Values of formation energy, volume per atom and density for 12 crystals that contain selenium. They were calculated in GPAW with PBEsol. Mean atomic mass comes from the formula alone, not from the calculations.

| crystal | structure | formation energy (eV/atom) | mean atomic mass (u) | volume per atom (Å³) | density (g/cm³) |
|---|---|---|---|---|---|
| Rb4B4Se5S7 | P1 | -0.68 | 50 | 24.14 | 3.455 |
| Ba2SrSeO6 | Fm-3m | -2.19 | 54 | 14.57 | 6.121 |
| MgCd2SeS2 | I-4m2 | -0.87 | 65 | 24.94 | 4.352 |
| Li2Sc2Te3Se | R3m | -0.98 | 71 | 30.24 | 3.882 |
| BaSnSeO2 | P4/mmm | -1.51 | 73 | 19.11 | 6.377 |
| Li2NbBiSe6 | P4/m | -0.43 | 79 | 25.35 | 5.173 |
| GaMo4Se8 | F-43m | -0.63 | 83 | 19.97 | 6.943 |
| InCuSe2 | P-4m2 | -0.41 | 84 | 24.12 | 5.788 |
| InSe | I4/mcm | -0.41 | 97 | 26.23 | 6.135 |
| Cd6Te2Se3S | C2/m | -0.39 | 100 | 23.40 | 7.088 |
| Ga2Tl2TeSeS2 | Pma2 | -0.50 | 102 | 25.33 | 6.710 |
| Bi4TeSe | P-3m1 | -0.12 | 174 | 31.61 | 9.127 |

Density and mean atomic mass tend to rise together. Where the density is higher, the mean atomic mass is mostly higher. An example that breaks the trend is BaSnSeO2, whose density of 6.377 g/cm³ is higher than the 5.788 g/cm³ of InCuSe2, but whose mean atomic mass of 73 u is lower than the 84 u of InCuSe2. Why is InCuSe2 less dense than BaSnSeO2 with heavier atoms? Its atoms take up more room, 24.12 Å³ per atom against 19.11 Å³. Ba2SrSeO6 against Li2Sc2Te3Se is likewise an exception. Density: 6.121 g/cm³ for Ba2SrSeO6, 3.882 g/cm³ for Li2Sc2Te3Se. Mean atomic mass: 54 u for Ba2SrSeO6, 71 u for Li2Sc2Te3Se. So Ba2SrSeO6 has the higher density but the lower mean atomic mass. The volume per atom of Li2Sc2Te3Se is 30.24 Å³, against 14.57 Å³ for Ba2SrSeO6. This is why Li2Sc2Te3Se is the less dense of the two, despite its heavier atoms.

These calculations do not show whether all of these crystals can be made. Some exist only on paper.